Effective hole mass and effective electron mass of crystals that contain oxygen

The table below lists the effective hole mass and effective electron mass of 11 crystals that contain oxygen, all calculated with LAK in VASP 6.6.1.

| crystal | structure | hole mass (mₑ) | electron mass (mₑ) |
|---|---|---|---|
| SiGe3O8 | C2/m | 1.3 | 0.3 |
| GeO2 | rutile | 1.3 | 0.3 |
| MoPbO4 | I4_1/a | 1.5 | 1.1 |
| LaAlO3 | R-3c | 1.7 | 0.7 |
| Sc2AlInO6 | R3 | 1.7 | 0.5 |
| LiNbO3 | R3c | 1.9 | 1.3 |
| MoPb2O5 | C2/m | 2.1 | 1.1 |
| V2O5 | Pmmn | 2.3 | 2.7 |
| ZrHf2SiO8 | I-4m2 | 3.0 | 0.6 |
| K2GePbO4 | C2 | 4.5 | 1.2 |
| Hf2TiSiO8 | I-4m2 | 4.6 | 1.8 |

A larger effective hole mass mostly goes with a larger effective electron mass here, although the trend is not strict. Not every crystal fits, though. ZrHf2SiO8 has a larger effective hole mass than LiNbO3 (3.0 mₑ against 1.9 mₑ), yet a smaller effective electron mass (0.6 mₑ against 1.3 mₑ).